This table brings together 8 crystals that contain magnesium and reports their band gaps, which we compute with G0W0@PBEsol in VASP. The crystal structures rest on a relaxation with LDA, carried out before the present calculations. The mean atomic mass in the table follows from the formula and not from the calculations.

| crystal | structure | band gap (eV) | mean atomic mass (u) |
|---|---|---|---|
| MgZnGe2O6 | R3 | 5.419 | 33.09 |
| MgSnO3 | R-3 | 4.898 | 38.20 |
| Mg2ZnO3 | P-3m1 | 5.551 | 27.00 |
| MgHf2ZnO6 | R3 | 6.376 | 54.27 |
| Mg2CdO3 | P-3m1 | 3.916 | 34.84 |
| MgZnSn2O6 | R3 | 4.066 | 42.31 |
| Mg2ZnCdO4 | P3m1 | 2.162 | 36.30 |
| MgTiO3 | R-3 | 5.896 | 24.03 |

In this set, the band gap does not follow the mean atomic mass in any recognizable way.